We calculated band gap and volume per atom for 8 crystals that contain lithium. The runs used r2SCAN in VASP 6.6.1. Results are in the table. Caveat: a calculated result does not mean the crystal can be made. Some of these crystals exist only on paper.

| crystal | band gap (eV) | volume per atom (Å³) |
|---|---|---|
| Li2CdSn (Heusler) | 0.00 | 18.70 |
| LiAlSn2O6 (Pmm2) | 0.62 | 12.13 |
| CsLiS (P6_3/mmc) | 2.74 | 27.83 |
| Na3LiTa4O12 (R32) | 3.38 | 11.56 |
| LiO (P4_2/mnm) | 3.74 | 9.53 |
| LiNbO3 (C2/c) | 4.06 | 11.96 |
| LiCSN (P6_3mc) | 4.61 | 20.14 |
| Cs2LiYCl6 (Fm-3m) | 5.49 | 28.76 |

Cs2LiYCl6 has the largest volume per atom in the table, at 28.76 Å³. LiO has the smallest, at 9.53 Å³. In this table the band gap and the volume per atom show no clear relation. Mean volume per atom: 11.29 Å³ for the 4 crystals that contain oxygen, 23.86 Å³ for the rest.